Below are the change in volume per atom and maximum gap near the Fermi level of 14 point defects in crystals that contain titanium, as calculated using r2SCAN+D3(BJ) in the unnamed plane-wave code.

| crystal | crystal structure | defect | change in volume (%) | max. gap near the Fermi level (eV) |
|---|---|---|---|---|
| TiS2 | CdI2 type | 5.56% Br | 1.92 | 0.375 |
| SrTiO3 | I4/mcm | C-doped, cell of 40 atoms | 1.61 | 1.249 |
| SrCaTi2O6 | I-42m | Ba-doped, cell of 40 atoms | 1.09 | 2.587 |
| BaTiO3 | Amm2 | Sn-doped, cell of 40 atoms | 0.97 | 2.780 |
| Sr2TiO4 | I4/mmm | Ta-doped, cell of 63 atoms | 0.95 | 2.580 |
| Ba2ZrTiO6 | Fm-3m | F-doped, cell of 40 atoms | 0.58 | 2.927 |
| ZrHfTiS6 | P3m1 | Se-doped, cell of 36 atoms | 0.51 | 0.693 |
| HfTiO4 | I-4m2 | Pd-doped, cell of 30 atoms | 0.50 | 1.742 |
| TiSnSe2S2 | P3m1 | Ta-doped, cell of 24 atoms | -0.17 | 0.331 |
| TiO2 | I4_1/amd | Cu-doped, cell of 54 atoms | -0.30 | 1.621 |
| TiSiO4 | P2_1 | 4.17% N | -0.72 | 2.377 |
| BaSrHfTiO6 | F-43m | Y-doped, cell of 40 atoms | -1.30 | 3.187 |
| TiPBr | P3m1 | C-doped, cell of 27 atoms | -2.27 | 1.271 |
| ZrTiS4 | P-3m1 | Nb-doped, cell of 24 atoms | -2.60 | 0.210 |

In this table there is no clear relationship between change in volume per atom and maximum gap near the Fermi level. The change in volume per atom ranges from -2.60 % for Nb-doped ZrTiS4 to 1.92 % for TiS2 with 5.56% Br.